## The maximum atomic spin moment, Fermi velocity and degree of spin polarisation near the Fermi level of crystals that contain palladium

For 13 crystals that contain palladium, the maximum atomic spin moment, Fermi velocity and degree of spin polarisation near the Fermi level were calculated with r2SCAN, using VASP 6.6.1, and are collected in the table below. The crystal structures were relaxed beforehand with PBEsol.

```
crystal            max. spin moment of an atom (μB)  mean Fermi velocity (×10⁵ m/s)  degree of spin polarisation (%)
NiPd (R-3m)                                    0.96                           4.831                            51.90
Fe3Pd (Fm-3m)                                  3.08                           3.671                            59.37
NiPd (P4/nmm)                                  0.85                           3.738                            60.39
FeCoNiPd (Pmm2)                                3.01                           3.372                            61.84
Co3Pd (P-6m2)                                  1.93                           3.624                            66.18
Fe2NiPd (P3m1)                                 2.96                           3.364                            67.15
CoNi2Pd (P2/m)                                 2.01                           3.264                            70.23
Fe2CoPd (P-6m2)                                3.00                           2.868                            71.36
CoNiPd2 (P3m1)                                 2.09                           3.048                            71.51
CoNiPd2 (P2/m)                                 2.11                           3.022                            74.42
CoNi2Pd (P3m1)                                 2.03                           2.840                            77.03
NiPd (WC type)                                 0.93                           2.394                            81.85
FeCoPd2 (Heusler)                              3.31                           2.102                            89.51
```

Crystals with a higher degree of spin polarisation near the Fermi level tend to have a lower Fermi velocity, though not without exception. Compare NiPd (P4/nmm) with Fe3Pd: the degree of spin polarisation near the Fermi level is higher for NiPd (P4/nmm) (60.39 %) than for Fe3Pd (59.37 %), while the Fermi velocity of NiPd (P4/nmm) (3.738 ×10⁵ m/s) is higher than that of Fe3Pd (3.671 ×10⁵ m/s). This is an exception to the tendency.